For 7 crystals of space group P3m1 that contain selenium, the table gives the lattice parameter a and density. These are calculated values, obtained with PBE+D3(BJ) in VASP. The mean atomic mass is not a calculated result. It follows directly from the chemical formula.

```
crystal,a (Å),density (g/cm³),mean atomic mass (u)
Nb2Mo2SeS7,3.2376,5.2,57
NbSn3Se4S4,3.5994,5.6,74
NbMo3Se2S6,3.2184,5.6,61
Ga2Tl2SeS3,3.8022,6.0,90
ZrHfVSe6,3.6213,6.5,88
Ta2NbWSe8,3.3850,8.4,106
Re3WSe2S6,3.1971,8.5,91
```

At 3.8022 Å, Ga2Tl2SeS3 tops the table in lattice parameter a, while Re3WSe2S6 sits at the bottom with 3.1971 Å. In this table the lattice parameter a and the mean atomic mass show no clear relation to each other. NbMo3Se2S6 and Re3WSe2S6 have nearly the same lattice parameter a (3.2184 Å and 3.1971 Å), but their mean atomic masses differ clearly: 61 u against 91 u.